### Exercise: mean nearest-neighbour distance and density across crystals that contain boron

The table below lists the calculated mean nearest-neighbour distance and density of 7 crystals that contain boron, obtained with PBE in VASP. Mean atomic masses need no calculation of this kind, since they follow from the formula.

```
crystal             mean nearest-neighbour distance (Å)  mean atomic mass (u)  density (g/cm³)
VMnB8 (P2/m)                                     1.8047                  19.2            4.277
GaAgB4C4 (P2/m)                                  1.6878                  26.9            4.213
InBSeF4 (F-43m)                                  1.8906                  40.1            4.598
RuB2 (Pmmn)                                      1.9380                  40.9            7.515
GdCo4B4 (P4_2/nmc)                               2.0067                  48.5            8.217
Mn2InB2 (Cmmm)                                   2.0831                  49.3            7.753
AlB4Sb5 (Imm2)                                   2.3327                  67.9            5.505
```

Reading down the column, GdCo4B4 has the highest density, 8.217 g/cm³, and GaAgB4C4 the lowest, 4.213 g/cm³. As a rule, though not without exceptions, a higher density goes together with a larger mean nearest-neighbour distance in this table. Against the tendency, GdCo4B4 combines a higher density than AlB4Sb5 (8.217 g/cm³ against 5.505 g/cm³) with a mean nearest-neighbour distance that is smaller (2.0067 Å against 2.3327 Å).